## Calculated elastic constant C13 and longitudinal speed of sound across crystals of space group P3m1 that contain nitrogen

Covered here: 9 crystals of space group P3m1 that contain nitrogen, each with its elastic constant C13 and longitudinal speed of sound as calculated by MACE-MPA-0 in MACE 0.3.16.

| crystal | C13 (GPa) | longitudinal speed of sound (km/s) |
|---|---|---|
| AlIn3Sb3N | 31.2 | 3.173 |
| EuSnN2 | 64.1 | 3.313 |
| AlIn3As3N | 41.9 | 4.404 |
| AlIn3P3N | 44.9 | 5.249 |
| ZrHfAlN3 | 128.4 | 6.545 |
| HfNb2CN2 | 249.9 | 6.958 |
| MgSiN2 | 74.7 | 8.088 |
| CrMoCN | 258.9 | 8.330 |
| Al2GaN3 | 77.8 | 8.870 |

Among all entries, Al2GaN3 shows the highest longitudinal speed of sound (8.870 km/s) and AlIn3Sb3N the lowest (3.173 km/s). Sorting by elastic constant C13 shows a tendency: the higher the elastic constant C13, the higher the longitudinal speed of sound, with some departures. Consider ZrHfAlN3 and MgSiN2. Although the elastic constant C13 of ZrHfAlN3 is higher (128.4 GPa against 74.7 GPa), its longitudinal speed of sound is lower: 6.545 km/s against 8.088 km/s. For AlIn3P3N 5.249 km/s, AlIn3As3N 4.404 km/s, AlIn3Sb3N 3.173 km/s, where one element moves down its group, the longitudinal speed of sound goes down at every step.